**Point defects in crystals that contain phosphorus: maximum shift of a host atom and maximum gap near the Fermi level**

The following table contains calculated values of the maximum shift of a host atom and maximum gap near the Fermi level for 14 point defects in crystals that contain phosphorus. The calculations were carried out in GPAW with PBEsol.

\begin{tabular}{lrrrr}
\hline
crystal & crystal structure & defect & max. shift of a host atom (Å) & max. gap near the Fermi level (eV) \\
\hline
GaAlP2 & P-4m2 & Ga-on-Al antisite, cell of 32 atoms & 0.0 & 1.5 \\
Al6SbAs4P & C222 & H interstitial, cell of 25 atoms & 0.4 & 1.3 \\
BP & zinc blende & Li interstitial, cell of 55 atoms & 0.1 & 1.1 \\
B4AsP3 & Amm2 & Cu interstitial, cell of 33 atoms & 0.1 & 1.0 \\
Al4As3P & Amm2 & Al vacancy (next to 3 As and 1 P), cell of 31 atoms & 0.3 & 0.9 \\
Al2AsP & R3m & P vacancy, −1\% biaxial strain in the (0001) plane, cell of 27 atoms & 0.6 & 0.8 \\
Sr3P4 & Fdd2 & P vacancy (7-fold site), cell of 27 atoms & 0.2 & 0.8 \\
InP & zinc blende & P vacancy, cell of 31 atoms & 0.3 & 0.8 \\
AgP2 & P2\_1/c & Li interstitial, cell of 25 atoms & 0.5 & 0.6 \\
BaLi4P2 & I4\_1/amd & P interstitial, cell of 29 atoms & 2.3 & 0.5 \\
SiP & – & P vacancy (site 3 of 3), sheet, cell of 35 atoms & 0.4 & 0.5 \\
Si2P2S & Cmc2\_1 & Si vacancy, cell of 29 atoms & 1.0 & 0.4 \\
Al3Tl3SbAs2P3 & P31m & As vacancy, cell of 35 atoms & 1.0 & 0.3 \\
In2AsP & P3m1 & As vacancy, cell of 35 atoms & 0.5 & 0.3 \\
\hline
\end{tabular}

The maximum shift of a host atom ranges from 0.0 Å for the Ga-on-Al antisite in GaAlP2 to 2.3 Å for the P interstitial in BaLi4P2. Crystals with a larger maximum gap near the Fermi level mostly have a smaller maximum shift of a host atom. The H interstitial in Al6SbAs4P and the P vacancy in Sr3P4 run against this tendency. Although the H interstitial in Al6SbAs4P has the larger maximum gap near the Fermi level (1.3 eV, compared with 0.8 eV for the P vacancy in Sr3P4), its maximum shift of a host atom of 0.4 Å is larger than the 0.2 Å of the P vacancy in Sr3P4.